Computed band gap, electron affinity and ionisation energy of selected films with (11-20) faces that contain nitrogen

The data set contains 10 films with (11-20) faces that contain nitrogen. For each, the band gap, electron affinity and ionisation energy were calculated with LDA, using CP2K 2026.2. The geometries used here were obtained from an earlier relaxation with PBEsol.

| crystal | crystal structure | film | band gap (eV) | electron affinity (eV) | ionisation energy (eV) |
|---|---|---|---|---|---|
| AlGa2N3(11-20) | P3m1 | 6.3 Å | 1.89 | 4.207 | 6.096 |
| AlN(11-20) | wurtzite | 9.3 Å | 3.10 | 2.978 | 6.078 |
| AlIn2P2N(11-20) | P3m1 | 3.8 Å | 1.79 | 4.018 | 5.809 |
| GaInN2(11-20) | P3m1 | 10.1 Å | 0.75 | 5.023 | 5.772 |
| HgSnN2(11-20) | P3m1 | 5.3 Å | 0.24 | 5.394 | 5.632 |
| Al2PN(11-20) | P3m1 | 5.2 Å | 1.33 | 4.175 | 5.501 |
| GaBSbN(11-20) | R3m | 3.5 Å | 1.45 | 3.612 | 5.064 |
| In2AsN(11-20) | R3m | 5.8 Å | 0.21 | 4.774 | 4.984 |
| AlGaAsN(11-20) | P3m1 | 7.0 Å | 0.90 | 4.070 | 4.971 |
| TiAlN2(11-20) | P3m1 | 6.3 Å | 0.37 | 3.348 | 3.714 |

Crystals with a larger band gap tend to have a higher ionisation energy as well, although the relation is not strict. GaBSbN(11-20) and GaInN2(11-20) run against the tendency: with a band gap of 1.45 eV against 0.75 eV, GaBSbN(11-20) has the larger band gap, whereas its ionisation energy, 5.064 eV against 5.772 eV, is lower. AlN(11-20) shows the largest band gap in the set, 3.10 eV, while In2AsN(11-20) shows the smallest, 0.21 eV. The mean band gap is 1.56 eV for the 6 crystals that contain aluminium and 0.66 eV for the rest of the table.